## Elastic constant C13, density and longitudinal speed of sound for a set of crystals of space group P6_3mc

The table below lists the elastic constant C13, density and longitudinal speed of sound of 7 crystals of space group P6_3mc, all of which were calculated with PBEsol in the unnamed code.

| crystal | C13 (GPa) | density (g/cm³) | longitudinal speed of sound (km/s) |
|---|---|---|---|
| HfSiC2 | 125.47 | 7.38 | 5.79 |
| ScGaAu | 72.70 | 9.67 | 4.19 |
| ZnHgS2 | 47.95 | 6.20 | 3.94 |
| CaAlAsO | 40.92 | 3.59 | 6.00 |
| ZnHgSe2 | 39.75 | 6.92 | 3.43 |
| KGeSb | 15.50 | 4.12 | 3.48 |
| KSnSb | 14.72 | 4.32 | 3.08 |

Looking across the table, the longitudinal speed of sound and the elastic constant C13 mostly move together, so that a higher longitudinal speed of sound usually comes with a higher elastic constant C13. Against this trend, CaAlAsO combines a higher longitudinal speed of sound than ScGaAu (6.00 km/s versus 4.19 km/s) with an elastic constant C13 that is lower (40.92 GPa versus 72.70 GPa). Among these crystals, CaAlAsO has the highest longitudinal speed of sound, at 6.00 km/s, while KSnSb has the lowest, at 3.08 km/s.